# Calculated volume per atom, density of states near the Fermi level and Fermi velocity of crystals that contain platinum

For 10 crystals that contain platinum we give the volume per atom, density of states near the Fermi level and Fermi velocity. All values were computed with AM05 using SIESTA.

```
crystal     structure  volume per atom (Å³)  DOS within 0.2 eV of the Fermi level (states/eV per atom)  mean Fermi velocity (×10⁵ m/s)
NiPt        CsCl type                12.684                                                        1.6                           3.234
LiPtSi   half-Heusler                15.415                                                        0.4                           8.393
CuPt3            Cmmm                14.110                                                        0.8                           5.078
PdPt3            Cmmm                14.718                                                        1.8                           3.304
NiPtSi   half-Heusler                14.209                                                        0.6                           6.709
CoPtO2           R-3m                10.098                                                        0.2                           5.431
Pt2SeS         P4/mmm                16.832                                                        0.5                          10.749
PtRu        CsCl type                14.468                                                        1.4                           4.020
TiPt3      Cu3Au type                14.708                                                        0.4                           2.709
Pt3Rh            Cmmm                14.541                                                        1.8                           3.406
```

The Fermi velocity and the volume per atom appear unrelated for these crystals. The volume per atom ranges from 10.098 Å³ for CoPtO2 to 16.832 Å³ for Pt2SeS.